## Crystals that contain silver: minimum direct gaps

We calculate the minimum direct gaps of 11 crystals that contain silver. We use LDA and run the calculations in Quantum ESPRESSO 7.5. The table below shows the results. All structures are first relaxed with r2SCAN. Only then do we compute the values. The column of mean atomic mass needs no calculation. The formula determines it.

\begin{tabular}{lrrr}
\hline
crystal & structure & minimum direct gap (eV) & mean atomic mass (u) \\
\hline
InAgS2 & I-42d & 0.2 & 71.7 \\
CuAgS & Cmcm & 0.2 & 67.8 \\
GaAgTeS & I2\_12\_12\_1 & 0.4 & 84.3 \\
AlGaAg2Se4 & I-4 & 0.6 & 78.5 \\
In2CoAg3O6 & C2/m & 0.6 & 59.0 \\
Cs2K3AgTeO2 & P-4m2 & 1.1 & 72.3 \\
TaAgN2 & R-3m & 1.1 & 79.2 \\
Cs3AgGe4 & Pmmn & 1.2 & 99.6 \\
Mg2GaAgSe4 & I-42m & 1.2 & 67.8 \\
MgAg2HgAs2S6 & P1 & 1.4 & 65.2 \\
Ag3AsO3 & R3c & 2.0 & 63.8 \\
\hline
\end{tabular}

Compare the minimum direct gap with the mean atomic mass. No clear trend links them in this set.